### Volume per atom and density across crystals of space group Cm that contain sulfur

The table below lists the volume per atom and density of 8 crystals of space group Cm that contain sulfur, calculated with PET-OMat-S in UPET. The mean atomic mass column needs no calculation, since it is fixed by the formula of each crystal. It should be kept in mind that such calculations cannot tell us whether every one of these crystals can actually be made. Some are known only on paper.

| crystal | volume per atom (Å³) | mean atomic mass (u) | density (g/cm³) |
|---|---|---|---|
| RbAgAu6S4 | 27.6 | 125.3 | 7.550 |
| Zn5Se2S3 | 21.5 | 58.1 | 4.486 |
| Cu3SbTe3S | 26.1 | 90.9 | 5.786 |
| Zn3Cd3SeS5 | 23.7 | 64.4 | 4.519 |
| Ti4SN4O | 17.0 | 29.6 | 2.891 |
| Zn4Te2SeS | 25.7 | 78.5 | 5.079 |
| ZnCd5Se5S | 28.2 | 87.9 | 5.182 |
| Cd5HgS6 | 26.3 | 79.6 | 5.029 |

The volume per atom ranges from 17.0 Å³ for Ti4SN4O to 28.2 Å³ for ZnCd5Se5S. Where the mean atomic mass is higher, the volume per atom is usually larger too. The trend has exceptions. RbAgAu6S4 has a higher mean atomic mass than ZnCd5Se5S (125.3 u against 87.9 u), yet its volume per atom, 27.6 Å³, is smaller than that of ZnCd5Se5S, 28.2 Å³.